This table collects band gap, formation energy and effective electron mass for 12 crystals of space group P3m1, all obtained from PBEsol calculations in VASP 6.6.1.

<table>
<tr><th>crystal</th><th>band gap (eV)</th><th>formation energy (eV/atom)</th><th>electron mass (mₑ)</th></tr>
<tr><td>ScAgS2</td><td>1.331</td><td>−1.2435</td><td>0.82</td></tr>
<tr><td>SrZn2AsP</td><td>0.528</td><td>−0.6710</td><td>0.16</td></tr>
<tr><td>Be3HgSe2S2</td><td>1.359</td><td>−0.6562</td><td>0.26</td></tr>
<tr><td>LaYAl2O6</td><td>2.676</td><td>−2.8840</td><td>0.41</td></tr>
<tr><td>BaTiSe3</td><td>0.496</td><td>−1.2417</td><td>0.70</td></tr>
<tr><td>ZnCd5SeS5</td><td>0.711</td><td>−0.6167</td><td>0.11</td></tr>
<tr><td>LaY2ScO6</td><td>3.515</td><td>−3.5284</td><td>1.32</td></tr>
<tr><td>Mg2SbCl</td><td>0.847</td><td>−0.8082</td><td>0.21</td></tr>
<tr><td>ZrHfSnO6</td><td>2.694</td><td>−2.8914</td><td>0.70</td></tr>
<tr><td>Cd3HgSeS3</td><td>0.300</td><td>−0.4871</td><td>0.05</td></tr>
<tr><td>YAl2Ga3N6</td><td>2.126</td><td>−0.9673</td><td>0.24</td></tr>
<tr><td>ZnCd5Se4S2</td><td>0.581</td><td>−0.5811</td><td>0.07</td></tr>
</table>

Of all entries, LaY2ScO6 has the largest effective electron mass (1.32 mₑ). The smallest belongs to Cd3HgSeS3 (0.05 mₑ). The formation energy and the effective electron mass tend to move in opposite directions. Where the formation energy is higher, the effective electron mass is mostly smaller. One exception is Be3HgSe2S2 against Mg2SbCl: Be3HgSe2S2 has the higher formation energy (−0.6562 eV/atom against −0.8082 eV/atom), yet its effective electron mass is larger (0.26 mₑ against 0.21 mₑ). Mean effective electron mass: 0.81 mₑ for the 3 crystals that contain oxygen, 0.29 mₑ for the rest.